The table lists Poisson's ratio and elastic constant C12 for 7 crystals that contain nickel, all calculated with PET-OMAD-S in UPET.

| crystal | Poisson's ratio | C12 (GPa) |
|---|---|---|
| NiP2 (Pa-3) | 0.283 | 90 |
| LuNiSb (half-Heusler) | 0.283 | 58 |
| NiAsSe (P2_13) | 0.287 | 68 |
| BeNi (CsCl type) | 0.291 | 149 |
| MgNiAs (half-Heusler) | 0.320 | 78 |
| Al3NiCu2 (P4/mmm) | 0.379 | 128 |
| GaNi (CsCl type) | 0.412 | 151 |

The Poisson's ratio was almost equal for NiAsSe and BeNi, at 0.287 and 0.291, while the elastic constant C12 differed clearly, at 68 GPa and 149 GPa. A tendency showed between Poisson's ratio and elastic constant C12: the two mostly rose together. Against this tendency, NiAsSe had a higher Poisson's ratio than NiP2 (0.287 and 0.283) but a lower elastic constant C12 (68 GPa and 90 GPa).